## The formation energy, density and band gap of crystals of space group I-4 from calculation

This table covers 7 crystals of space group I-4. For each of them it gives the formation energy, density and band gap. The values come from LDA calculations run in VASP 6.6.1.

| crystal | formation energy (eV/atom) | density (g/cm³) | band gap (eV) |
|---|---|---|---|
| BeSeO4 | -1.62 | 3.394 | 4.161 |
| Cd2GeSnAs4 | -0.06 | 5.734 | 0.000 |
| Hg2SnSe4 | -0.25 | 7.417 | 0.000 |
| InPS4 | -0.46 | 3.351 | 2.165 |
| MgSi2GeN4 | -0.94 | 3.888 | 0.000 |
| ZnAu2SiSe4 | -0.21 | 7.324 | 0.000 |
| TiSnS4 | -0.74 | 3.461 | 0.777 |

Where the band gap is larger, the density is mostly lower. BeSeO4 and InPS4 go against this tendency. BeSeO4 has the larger band gap, 4.161 eV against 2.165 eV. Yet its density is higher, 3.394 g/cm³ against 3.351 g/cm³. The density ranges from 3.351 g/cm³ for InPS4 to 7.417 g/cm³ for Hg2SnSe4. The volumes here come from LDA. They are usually slightly smaller than measured, so the densities are slightly too high. Whether all of these crystals can be made is not settled by calculations of this kind. Some are known only on paper.